Below are surface energy and mean nearest-neighbour distance of 7 films that contain nickel. All values were calculated with MACE-MPA-0 using MACE.

```
crystal           crystal structure    film  surface energy (J/m²)  mean nearest-neighbour distance (Å)
MgGaNi2(110)                Heusler   4.1 Å                  1.043                                 2.50
CoNi3(0001)                P6_3/mmc   8.0 Å                  2.174                                 2.44
HfNi2Si2(100)                I4/mmm   3.7 Å                  2.047                                 2.33
Ti3NiPt2Ge3(100)              I-4m2   6.2 Å                  1.639                                 2.47
Al6Ni5Pd(001)                  C2/m  12.3 Å                  1.532                                 2.49
Ga2NiPt(110)                 P4/mmm   6.4 Å                  0.639                                 2.57
InNi3(0001)                P6_3/mmc   8.3 Å                  1.534                                 2.54
```

CoNi3(0001) has the highest surface energy in the table, 2.174 J/m², and Ga2NiPt(110) the lowest, 0.639 J/m². A larger mean nearest-neighbour distance tends to go with a lower surface energy in this set. The trend breaks for CoNi3(0001) and HfNi2Si2(100). Although the mean nearest-neighbour distance of CoNi3(0001) is larger, at 2.44 Å against 2.33 Å, its surface energy of 2.174 J/m² is higher than the 2.047 J/m² of HfNi2Si2(100).